Lattice parameter a and density computed for crystals of space group P-6 that contain carbon

The table lists the lattice parameter a and density of 15 crystals of space group P-6 that contain carbon, calculated with PBEsol in VASP 6.6.1. No calculation is needed for the mean atomic mass, since the formula determines it.

| crystal | mean atomic mass (u) | a (Å) | density (g/cm³) |
|---|---|---|---|
| Si3C3N8 | 17 | 7.049 | 3.37 |
| TaNb2V3C6 | 49 | 5.140 | 7.42 |
| TaNb2Cr3C6 | 50 | 5.076 | 7.77 |
| TaNb5C6 | 60 | 5.254 | 8.33 |
| Ta2NbV3C6 | 57 | 5.140 | 8.51 |
| TaV4WC6 | 53 | 4.963 | 9.16 |
| TaNbC2 | 74 | 5.246 | 10.37 |
| HfMoCN | 75 | 5.261 | 10.71 |
| TaNbCN | 75 | 5.234 | 10.73 |
| TaMoCN | 76 | 5.191 | 11.32 |
| Ta2VC3 | 75 | 5.066 | 11.36 |
| Ta2NbC3 | 82 | 5.242 | 11.40 |
| Ta3VW2C6 | 86 | 5.164 | 12.85 |
| TaWC2 | 97 | 5.216 | 14.17 |
| TaWCN | 98 | 5.198 | 14.52 |

The lattice parameter a is largest for Si3C3N8, at 7.049 Å, and smallest for TaV4WC6, at 4.963 Å. In this table the mean atomic mass and the lattice parameter a show no clear relation. Averaged over the 5 crystals that contain nitrogen, the lattice parameter a is 5.587 Å. For the rest it is 5.151 Å.